Below you will find 11 crystals of space group R-3m that contain chlorine. Their band gap and density were calculated with vdW-DF-cx, and SIESTA was the program used. Strictly speaking, the mean atomic mass is not a result of these calculations but a value that follows from the formula.

```
crystal,band gap (eV),density (g/cm³),mean atomic mass (u)
PdBrCl,0.00,5.7,73.9
PdCl2,0.00,4.9,59.1
CoCl2,0.00,3.6,43.3
Li4PCl,0.66,1.4,15.7
NiCl2,0.82,3.7,43.2
ZrNCl,1.65,4.5,46.9
MnCl2,1.79,3.1,41.9
Cd2I3Cl,1.90,5.3,106.8
CdCl2,3.54,4.1,61.1
K5ICl4,3.83,2.3,46.4
K2BrCl,4.82,2.4,48.4
```

The highest density belongs to PdBrCl, at 5.7 g/cm³. At the other end sits Li4PCl, whose density of 1.4 g/cm³ is the lowest in the table. One trend stands out: when the density is higher, the mean atomic mass is in most cases higher too. Exceptions do occur, such as NiCl2 compared with K2BrCl. With 3.7 g/cm³ against 2.4 g/cm³, NiCl2 has the higher density, but its mean atomic mass (43.2 u) is lower than that of K2BrCl (48.4 u). Since density is mean atomic mass divided by volume per atom, heavier atoms can be outweighed by a larger volume. That is what happens for K2BrCl: its volume per atom is 33.8 Å³, against 19.3 Å³ for NiCl2, so it ends up less dense despite its heavier atoms. Likewise, comparing MnCl2 and K5ICl4 shows that the tendency does not always hold. The density is higher for MnCl2 (3.1 g/cm³) than for K5ICl4 (2.3 g/cm³), but the mean atomic mass is lower for MnCl2 (41.9 u) than for K5ICl4 (46.4 u). Compare the volumes per atom: 33.7 Å³ for K5ICl4 and 22.3 Å³ for MnCl2. This explains why K5ICl4 is the less dense crystal even though its atoms are heavier, because density is mean atomic mass divided by volume per atom.